This table collects calculated Fermi velocity and density of states near the Fermi level for 6 crystals that contain titanium, obtained with LDA (VWN) as implemented in FLEUR MaX-R8.1. Before these calculations, all structures had been relaxed with r2SCAN. No calculation is needed for the mean atomic mass, which is determined by the formula.

```
crystal         mean Fermi velocity (×10⁵ m/s)  mean atomic mass (u)  DOS within 0.2 eV of the Fermi level (states/eV per atom)
Ti2SeS (Imm2)                            2.369                 51.69                                                       0.22
TiWCN (R3m)                              6.051                 64.43                                                       0.34
TiTaSi2 (Cmmm)                           4.381                 71.25                                                       0.53
TiMoN2 (R-3m)                            5.251                 42.96                                                       0.56
ZrTiC (R3m)                              3.141                 50.37                                                       0.56
TiVN2 (Pmm2)                             2.134                 31.71                                                       0.79
```

Among these crystals, the highest density of states near the Fermi level belongs to TiVN2, at 0.79 states/eV per atom, and the lowest to Ti2SeS, at 0.22 states/eV per atom. Crystals with a higher mean atomic mass mostly have a lower density of states near the Fermi level. One case against the tendency: TiTaSi2, with a higher mean atomic mass than Ti2SeS (71.25 u against 51.69 u), has a density of states near the Fermi level of 0.53 states/eV per atom, which is higher than the 0.22 states/eV per atom of Ti2SeS.